The band gap and mean nearest-neighbour distance of sheets that contain zirconium

What follows is a table of 11 sheets that contain zirconium with their band gap and mean nearest-neighbour distance, each value calculated with PBE in CP2K 2026.2.

| crystal | band gap (eV) | mean nearest-neighbour distance (Å) |
|---|---|---|
| ZrHfSeS3O2 | 1.12 | 2.123 |
| Zr4Te2SeS5 | 0.00 | 2.636 |
| ZrTiSe4 | 0.00 | 2.614 |
| ZrHf2SnTe3Se4S | 0.00 | 2.706 |
| ZrTiTe2N | 0.00 | 2.506 |
| ZrTi2Se6 | 0.00 | 2.581 |
| ZrSnSe4 | 0.00 | 2.725 |
| ZrHfSeS5 | 1.05 | 2.382 |
| ZrHfSe6 | 0.42 | 2.562 |
| ZrHf2TeS5 | 0.15 | 2.577 |
| ZrTi3TeSe7 | 0.00 | 2.595 |

The mean nearest-neighbour distance tends to move opposite to the band gap, in the sense that crystals whose band gap is larger mostly have a smaller mean nearest-neighbour distance. ZrHf2TeS5 and ZrTiTe2N go against the trend. With a band gap of 0.15 eV, ZrHf2TeS5 lies above ZrTiTe2N at 0.00 eV, while its mean nearest-neighbour distance is larger, at 2.577 Å against 2.506 Å. The mean nearest-neighbour distance ranges from 2.123 Å for ZrHfSeS3O2 up to 2.725 Å for ZrSnSe4.